This table brings together the shear modulus, transverse speed of sound and band gap of 9 crystals of space group P3m1. The numbers come from calculations with LDA in CP2K.

| crystal | shear modulus (GPa) | transverse speed of sound (km/s) | band gap (eV) |
|---|---|---|---|
| AlGaInN3 | 86.33 | 3.9 | 0.945 |
| Ga2AsP | 50.14 | 3.2 | 0.807 |
| AlGaInP3 | 44.72 | 3.4 | 1.016 |
| Al3Ga3SbAs5 | 40.55 | 2.9 | 0.000 |
| AlGaInAs3 | 37.51 | 2.7 | 0.164 |
| GaIn2AsP2 | 36.76 | 2.7 | 0.318 |
| GaIn2As3 | 31.58 | 2.4 | 0.000 |
| GaIn2BiP2 | 30.04 | 2.3 | 0.000 |
| In6As5P | 28.06 | 2.2 | 0.000 |

Among these crystals, AlGaInN3 has the highest shear modulus, at 86.33 GPa, while In6As5P has the lowest shear modulus, at 28.06 GPa. The transverse speed of sound and the shear modulus follow each other fairly well. A higher transverse speed of sound usually means a higher shear modulus.

Compare AlGaInP3 with Ga2AsP: the transverse speed of sound is higher for AlGaInP3 (3.4 km/s against 3.2 km/s), while the shear modulus is lower (44.72 GPa against 50.14 GPa). In the series AlGaInN3 86.33 GPa, AlGaInP3 44.72 GPa, AlGaInAs3 37.51 GPa, only one element changes, moving down its group, and the shear modulus falls at every step.